Mean nearest-neighbour distance and minimum direct gap computed for crystals of three elements

Below are mean nearest-neighbour distance and minimum direct gap of 12 crystals of three elements. All values were calculated in CP2K with PBE.

```
crystal,structure,mean nearest-neighbour distance (Å),minimum direct gap (eV)
CaTiO3,P4mm,1.97,2.893
Ca2TeSe,R-3m,3.07,2.508
Zr2Si3O10,Imm2,1.70,5.223
Y6TeO12,R-3,2.14,2.130
Al3GaSb4,P3m1,2.70,0.379
AlIn3N4,C2/m,2.21,0.602
ZrHf3S8,C2/m,2.51,0.447
Li5TaSe5,C2/m,2.58,0.602
Rb2PtF6,P-3m1,2.22,2.547
CaY2Se4,spinel,2.85,2.173
Li2ICl,R-3m,2.76,3.365
Rb2ZrCl6,Fm-3m,2.75,3.595
```

Here the mean nearest-neighbour distance says little about the minimum direct gap. The mean nearest-neighbour distance hardly separates AlIn3N4 (2.21 Å) from Rb2PtF6 (2.22 Å), while the minimum direct gap does, at 0.602 eV and 2.547 eV.